### Computed values of band gaps for crystals of three elements

The table below contains 6 crystals of three elements, together with their band gaps as calculated in the unnamed code with DD-RSH-CAM+SOC. The structures entering these calculations were taken from an earlier relaxation with r2SCAN. The mean atomic mass follows from the chemical formula alone and is not a result of the calculations.

```
crystal  structure  mean atomic mass (u)  band gap (eV)
Si3SnO8       Immm                    28          7.664
ScTaO4        P2/c                    48          7.115
YTaO4         P2/c                    56          7.042
TaInO4        P2/c                    60          6.611
LaTaO4        P2/c                    64          6.849
Hf3SnO8       Immm                    65          5.874
```

In most cases, the crystals with a larger band gap are those with a lower mean atomic mass. An exception is found in LaTaO4 and TaInO4: although the band gap of LaTaO4 is larger (6.849 eV against 6.611 eV), its mean atomic mass is higher than that of TaInO4 (64 u against 60 u). Of all crystals listed, Si3SnO8 has the largest band gap (7.664 eV), while Hf3SnO8 has the smallest (5.874 eV).